Minimum optical phonon frequency and Debye temperature across crystals of space group C2

We calculate the minimum optical phonon frequency and Debye temperature of 11 crystals of space group C2 with PBEsol, running VASP, and collect the results in this table.

```
crystal      min. optical phonon at Γ (cm⁻¹)  elastic Debye temperature (K)
Te8O                                   27.85                            176
TeSe5                                  60.46                            209
SiGeSn2O8                              63.54                            226
In2Cu2SeS3                             65.70                            267
Sn2CO6                                 75.93                            245
Al2Ga2P3Cl3                            79.33                            370
Ti2GeO6                                80.63                            261
Si2GeO6                               120.36                            448
Si2CO6                                127.95                            692
B3SbO6                                133.93                            446
TaNb3P4                               141.04                            521
```

TaNb3P4 has the highest minimum optical phonon frequency in the table, at 141.04 cm⁻¹, and Te8O has the lowest, at 27.85 cm⁻¹. In most cases, a crystal whose Debye temperature is higher also has a higher minimum optical phonon frequency. In2Cu2SeS3 and Sn2CO6 run against this tendency: In2Cu2SeS3 has the higher Debye temperature (267 K against 245 K), yet its minimum optical phonon frequency is lower (65.70 cm⁻¹ against 75.93 cm⁻¹). These results describe crystals that may or may not be made in practice, and some of them exist only on paper.